**Table of density, density of states near the Fermi level and mean nearest-neighbour distance for crystals that contain nickel**

Here we list 10 crystals that contain nickel together with their density, density of states near the Fermi level and mean nearest-neighbour distance. The values are results of PBEsol calculations that we run in VASP 6.6.1.

| crystal | density (g/cm³) | DOS within 0.2 eV of the Fermi level (states/eV per atom) | mean nearest-neighbour distance (Å) |
|---|---|---|---|
| Na2MnNiO4 (I-4m2) | 4.74 | 0.272 | 1.935 |
| ZnNi3C (Pm-3m) | 8.16 | 0.817 | 2.015 |
| FeCo2NiS6 (R3) | 5.20 | 0.449 | 2.183 |
| NiGe (zinc blende) | 6.05 | 0.525 | 2.270 |
| Tl2Ni3S2 (R-3m) | 9.28 | 0.617 | 2.318 |
| NiCu (P-3m1) | 9.36 | 1.127 | 2.458 |
| Ni3Au (Imm2) | 12.71 | 1.646 | 2.482 |
| Mn3Ni2Pt (Cmmm) | 10.32 | 0.654 | 2.524 |
| MnCo2Ni2Pt3 (P4mm) | 14.71 | 1.423 | 2.529 |
| ZnFeNiPb (P4mm) | 10.67 | 0.850 | 2.591 |

Ni3Au shows the highest density of states near the Fermi level in the table, at 1.646 states/eV per atom, while Na2MnNiO4 has the lowest, at 0.272 states/eV per atom. The table shows a tendency for density and density of states near the Fermi level to rise together. One departure is seen for Tl2Ni3S2, whose density of 9.28 g/cm³ is higher than the 8.16 g/cm³ of ZnNi3C, while its density of states near the Fermi level of 0.617 states/eV per atom is lower than the 0.817 states/eV per atom of ZnNi3C.